Here we collect calculated values of the density and longitudinal speed of sound for 9 crystals that contain selenium. Every value comes from PBEsol calculations run in the unnamed plane-wave code.

| crystal | structure | density (g/cm³) | longitudinal speed of sound (km/s) |
|---|---|---|---|
| Mg2Be2TeSe3 | R3m | 3.9 | 4.598 |
| AlCd2AuSe4 | I-42m | 6.1 | 3.637 |
| AgSbSe | Pnma | 6.0 | 3.165 |
| Zn3Cd3Se2S4 | P3m1 | 4.9 | 4.347 |
| MgZnCd2Te2Se2 | P1 | 5.2 | 3.638 |
| Li2AlInSeS3 | P1 | 3.2 | 4.534 |
| Cu2GeSe3 | Cm | 5.7 | 4.020 |
| Zn5Te2Se2S | R3m | 5.4 | 4.212 |
| Sc2SeS | R-3m | 4.5 | 6.031 |

- The highest longitudinal speed of sound in the table belongs to Sc2SeS, at 6.031 km/s, and the lowest to AgSbSe, at 3.165 km/s.
- The density and the longitudinal speed of sound tend to move in opposite directions: a higher density mostly goes with a lower longitudinal speed of sound.
- The trend does not hold for Sc2SeS and Li2AlInSeS3. Although the density of Sc2SeS is higher (4.5 g/cm³ against 3.2 g/cm³), its longitudinal speed of sound of 6.031 km/s is higher than the 4.534 km/s of Li2AlInSeS3.